Here are electron affinity and energy above the bulk for 9 sheets that contain iodine. All values come from PBE+D3(BJ) calculations run in Quantum ESPRESSO.

```
crystal            form  electron affinity (eV)  energy above the bulk (J/m²)
Li4I2O     single layer                     1.5                         0.407
IO3            2 layers                     6.1                         0.319
BiIO           2 layers                     4.7                         0.317
HgI2           2 layers                     4.6                         0.242
CdGeI4         3 layers                     4.0                         0.229
MgI2           2 layers                     2.7                         0.225
AsI3           2 layers                     4.0                         0.221
LiInI2Br2  single layer                     5.0                         0.217
CdGeI6         2 layers                     5.9                         0.213
```

Of all crystals in the table, Li4I2O has the highest energy above the bulk (0.407 J/m²) and CdGeI6 the lowest energy above the bulk (0.213 J/m²). We see no clear connection between electron affinity and energy above the bulk for these crystals. On average, the energy above the bulk is 0.348 J/m² for the 3 crystals that contain oxygen and 0.225 J/m² for the others.